For 7 crystals of space group I4/mmm we calculated the maximum zone-centre phonon frequency without LO shift, minimum optical phonon frequency, mean nearest-neighbour distance and minimum direct gap with PBEsol, using VASP 6.6.1. The results are collected in the table below.

| crystal | max. phonon at Γ, no LO shift (cm⁻¹) | min. optical phonon at Γ (cm⁻¹) | mean nearest-neighbour distance (Å) | minimum direct gap (eV) |
|---|---|---|---|---|
| K2PtH4 | 2059.71 | 94.7 | 1.982 | 2.6 |
| Li2PdH4 | 1902.00 | 231.0 | 1.796 | 2.0 |
| Y2Ti2S2O5 | 868.43 | 73.3 | 2.143 | 0.7 |
| AlIn4N5 | 712.73 | -235.6 | 2.184 | 1.0 |
| Lu2InN3 | 562.48 | 102.3 | 2.322 | 0.8 |
| Ba2TiO4 | 509.74 | -88.0 | 2.203 | 2.0 |
| Sr2ZnAs2 | 326.59 | 34.1 | 2.595 | 0.6 |

The largest mean nearest-neighbour distance in the table belongs to Sr2ZnAs2, and the smallest mean nearest-neighbour distance belongs to Li2PdH4. The table shows an inverse tendency between mean nearest-neighbour distance and maximum zone-centre phonon frequency without LO shift. A larger mean nearest-neighbour distance mostly comes with a lower maximum zone-centre phonon frequency without LO shift. When K2PtH4 and Li2PdH4 are compared, the tendency is reversed: K2PtH4 has the larger mean nearest-neighbour distance, 1.982 Å against 1.796 Å, yet its maximum zone-centre phonon frequency without LO shift is higher, 2059.71 cm⁻¹ against 1902.00 cm⁻¹. When reading the table, treat a negative phonon frequency as an imaginary frequency. This means the structure, as computed, is not stable in this form.